Calculated formation energy, volume per atom and band gap of crystals that contain caesium

The formation energy, volume per atom and band gap given here for 10 crystals that contain caesium were calculated, with r2SCAN+D3(BJ)-ATM as the method and the unnamed code as the code.

| crystal | structure | formation energy (eV/atom) | volume per atom (Å³) | band gap (eV) |
|---|---|---|---|---|
| CsCd4P3 | R-3m | -0.290 | 25.9 | 0.3 |
| Cs4GeSnI12 | R-3m | -1.246 | 43.4 | 0.0 |
| Cs4GeSnI11Cl | Cm | -1.284 | 42.9 | 0.1 |
| Cs2PtBr6 | Fm-3m | -1.421 | 33.8 | 1.5 |
| Cs4GeSnI7Cl5 | P1 | -1.447 | 39.0 | 0.8 |
| Cs4GeSnICl11 | Cm | -1.736 | 31.8 | 2.0 |
| Cs4GeSnCl12 | R-3m | -1.792 | 30.4 | 2.8 |
| CsKNb2O6 | R3m | -2.673 | 14.0 | 3.2 |
| Cs2SnF6 | Fm-3m | -3.021 | 21.0 | 6.8 |
| Cs2SiF6 | Fm-3m | -3.453 | 19.2 | 8.2 |

The largest band gap belongs to Cs2SiF6, at 8.2 eV. The smallest belongs to Cs4GeSnI12, at 0.0 eV. In most cases, the crystal with the larger band gap has the lower formation energy.

Against the tendency, the formation energy of CsCd4P3 is higher than that of Cs4GeSnI12 (-0.290 eV/atom against -1.246 eV/atom), even though CsCd4P3 has the larger band gap (0.3 eV against 0.0 eV). Averaged over the 4 crystals that contain iodine, the band gap is 0.7 eV. For the rest it is 3.8 eV.